# Volume per atom and band gap for a set of crystals of four elements

The following table gives calculated values for 14 crystals of four elements: the volume per atom and band gap, obtained with AM05+U in VASP 6.6.1.

```
crystal     structure  volume per atom (Å³)  band gap (eV)
GaCdCuO3         P3m1                11.005           0.00
TiGe2SnO6      P4/mmm                12.282           1.58
MgZn3Se2S2       P3m1                21.461           1.96
Ba2TiSnO6      P4/mmm                13.569           1.97
Ba2MnSnO6       P-3m1                15.438           2.10
Sr2MnSnO6       P-3m1                14.204           2.12
SrCaTi2O6       Fm-3m                11.838           2.18
BaTi2PbO6        Pmm2                12.717           2.22
Mg2Zn2SeS3       P3m1                21.414           2.26
SrTi2PbO6        Pmm2                12.274           2.28
Ca2TiSnO6      P4/mmm                12.384           2.37
Sr2TiSnO6      P4/mmm                12.814           2.40
Ba2TiSnO6       Fm-3m                13.444           2.91
Sr2TiSnO6       Fm-3m                12.814           3.25
```

With 21.461 Å³, the volume per atom of MgZn3Se2S2 is the largest in the table. The volume per atom of GaCdCuO3, 11.005 Å³, is the smallest. Sorting the crystals by volume per atom leaves the band gap without any clear order, so the two appear unrelated in this set.